Here are calculated effective hole mass and minimum direct gap for 10 crystals of space group P2_1/m. The calculations were done with PBE+D3(BJ) in GPAW. The mean atomic mass needs no calculation and follows directly from each formula.

| crystal | mean atomic mass (u) | hole mass (mₑ) | minimum direct gap (eV) |
|---|---|---|---|
| BiSbSe2I2 | 124 | 1.125 | 1.36 |
| BiSbSe2Br2 | 108 | 0.675 | 1.43 |
| Sb2SeSI2 | 101 | 1.219 | 1.40 |
| ScSbTe2Se | 100 | 0.361 | 0.71 |
| GaIn3Se4 | 91 | 0.134 | 0.40 |
| CdPbO2 | 88 | 0.845 | 0.88 |
| CdBiClO2 | 78 | 2.239 | 3.06 |
| ZrHfS4 | 66 | 0.638 | 0.90 |
| ZnSn2O3 | 58 | 0.831 | 0.85 |
| V2O5 | 26 | 2.670 | 1.72 |

I see a general tendency for a larger effective hole mass to go with a larger minimum direct gap. One case against the trend: for BiSbSe2I2 the effective hole mass is 1.125 mₑ and the minimum direct gap is 1.36 eV, for BiSbSe2Br2 the effective hole mass is 0.675 mₑ and the minimum direct gap is 1.43 eV. The larger effective hole mass here comes with the smaller minimum direct gap. I also found ZnSn2O3 and ZrHfS4 going against it. With 0.831 mₑ against 0.638 mₑ, ZnSn2O3 has a larger effective hole mass than ZrHfS4, while its minimum direct gap of 0.85 eV is smaller than that of ZrHfS4, which is 0.90 eV. The largest minimum direct gap in the table belongs to CdBiClO2 (3.06 eV), the smallest to GaIn3Se4 (0.40 eV).